Crystals that contain tellurium and their maximum atomic spin moments

We calculated the maximum atomic spin moments of 11 crystals that contain tellurium with r2SCAN. The runs were done in VASP. The table shows the results. All structures had been relaxed with PBE first. That is a different method from the one used here. The mean atomic mass is not a calculated result. It follows from the formula.

```
crystal             mean atomic mass (u)  max. spin moment of an atom (μB)
TbTe (rock salt)                     143                               5.6
Cs2MnSnTe4 (Fddd)                    119                               4.4
Eu2TeS (P4/mmm)                      116                               6.5
MnCdTe2 (Pmmm)                       106                               4.4
Rb2MnTe2 (Ibam)                       96                               4.4
Zn2CrTe3 (Imm2)                       94                               3.8
MnFeTe2 (P-3m1)                       91                               4.0
CoCu2SiTe4 (I-42m)                    91                               2.2
TiTe (zinc blende)                    88                               1.6
Mn6TeSe5 (R32)                        71                               4.3
KTiTeO (Pmm2)                         58                               0.9
```

The mean atomic mass and the maximum atomic spin moment tend to rise together. A higher mean atomic mass mostly goes with a larger maximum atomic spin moment. CoCu2SiTe4 is an exception. Its mean atomic mass is higher than that of Mn6TeSe5 (91 u against 71 u). But its maximum atomic spin moment is smaller: 2.2 μB against 4.3 μB. The maximum atomic spin moment is largest for Eu2TeS (6.5 μB) and smallest for KTiTeO (0.9 μB).